We calculate the distance to the site's neighbours, maximum gap near the Fermi level and change in volume per atom of 19 silicon-doped crystals with PBEsol, using VASP, and collect the values in the table below.

| crystal | crystal structure | defect | mean distance to neighbours (Å) | max. gap near the Fermi level (eV) | change in volume (%) |
|---|---|---|---|---|---|
| AlGa5Sb6 | P3m1 | Si-doped, cell of 36 atoms | 2.419 | 0.202 | -1.596 |
| Al4SbAsP2 | Pmm2 | Si-doped, cell of 32 atoms | 2.399 | 0.293 | -0.079 |
| Al2SbP | P3m1 | Si-doped, cell of 36 atoms | 2.436 | 0.328 | 0.186 |
| V3Ga3N8 | Pm | Si-doped, cell of 28 atoms | 1.851 | 0.346 | 1.701 |
| YScGaN3 | P3m1 | Si-doped, cell of 24 atoms | 2.051 | 0.350 | -2.249 |
| Al3Ga2InAs6 | Pm | Si-doped, cell of 24 atoms | 2.436 | 0.366 | 0.119 |
| GaBP2 | P3m1 | Si-doped, cell of 36 atoms | 2.218 | 0.412 | -0.761 |
| GaInP2 | P3m1 | Si-doped, cell of 32 atoms | 2.305 | 0.614 | -1.712 |
| GaP | wurtzite | Si-doped, cell of 36 atoms | 2.281 | 1.092 | -0.427 |
| LiNbO2 | P6_3/mmc | Si-doped, cell of 32 atoms | 2.567 | 1.198 | 13.103 |
| Al2GaP3 | P3m1 | Si-doped, cell of 24 atoms | 2.289 | 1.272 | -1.063 |
| AlGa3In2N6 | Cm | Si-doped, cell of 24 atoms | 1.777 | 1.383 | -3.355 |
| Li2GePbS4 | I-42m | Si-doped, cell of 32 atoms | 2.137 | 2.166 | -0.585 |
| GaAlN2 | P3m1 | Si-doped, +1.6% biaxial strain in the (0001) plane, cell of 32 atoms | 1.809 | 2.421 | 0.204 |
| Al2Ga3N5 | Cm | Si-doped, cell of 30 atoms | 1.785 | 2.514 | -0.247 |
| AlBiO3 | R3c | Si-doped, cell of 40 atoms | 1.820 | 2.595 | -1.012 |
| Sr2TaAlO6 | C2/m | Si-doped, cell of 40 atoms | 1.819 | 3.515 | -1.173 |
| GaBO3 | R-3c | Si-doped, cell of 40 atoms | 1.674 | 3.677 | 3.179 |
| K2GeF6 | P-3m1 | Si-doped, cell of 54 atoms | 1.712 | 5.940 | -0.784 |

The table shows a general tendency for the distance to the site's neighbours to decrease as the maximum gap near the Fermi level increases, although not in every case. Si-doped LiNbO2 and Si-doped V3Ga3N8 go against this tendency: Si-doped LiNbO2 has the larger maximum gap near the Fermi level (1.198 eV against 0.346 eV), yet its distance to the site's neighbours is larger (2.567 Å against 1.851 Å).